Calculated mean nearest-neighbour distance, elastic constant C44 and formation energy of crystals that contain titanium

The values in this table come from SevenNet-0+D3(BJ) calculations in SevenNet and cover the mean nearest-neighbour distance, elastic constant C44 and formation energy of 13 crystals that contain titanium. The mean atomic mass in the table follows from the formula and is not a calculated result.

| crystal | structure | mean nearest-neighbour distance (Å) | mean atomic mass (u) | C44 (GPa) | formation energy (eV/atom) |
|---|---|---|---|---|---|
| TiSiO4 | F-43m | 1.658 | 23 | 32 | -2.90 |
| TiSiO4 | I4_1md | 1.793 | 23 | 144 | -2.86 |
| Ti2N2O | I4/mmm | 1.895 | 28 | 18 | -1.96 |
| CdTiO3 | R3c | 1.946 | 42 | 43 | -2.32 |
| Sc4ZrTi2O12 | R-3 | 2.005 | 29 | 106 | -3.41 |
| Sc4Zr2TiO12 | R-3 | 2.051 | 32 | 105 | -3.44 |
| NaCeTi2O6 | Fm-3m | 2.093 | 35 | 79 | -3.04 |
| TiNiGe | half-Heusler | 2.432 | 60 | 32 | -0.69 |
| Zr2TiVS8 | P-3m1 | 2.478 | 45 | 11 | -1.34 |
| TiSnS4 | P3m1 | 2.496 | 49 | 6 | -0.95 |
| ZrTiSe2S2 | P3m1 | 2.533 | 60 | 10 | -1.36 |
| TiNiSn | half-Heusler | 2.543 | 75 | 22 | -0.58 |
| TiPdGe | half-Heusler | 2.549 | 76 | 17 | -0.65 |

A higher elastic constant C44 tends to go with a lower formation energy in this table. TiNiSn departs from this tendency: its elastic constant C44 is higher than that of ZrTiSe2S2 (22 GPa against 10 GPa), yet its formation energy is higher (-0.58 eV/atom against -1.36 eV/atom). The highest elastic constant C44 belongs to TiSiO4 (I4_1md) (144 GPa), the lowest to TiSnS4 (6 GPa).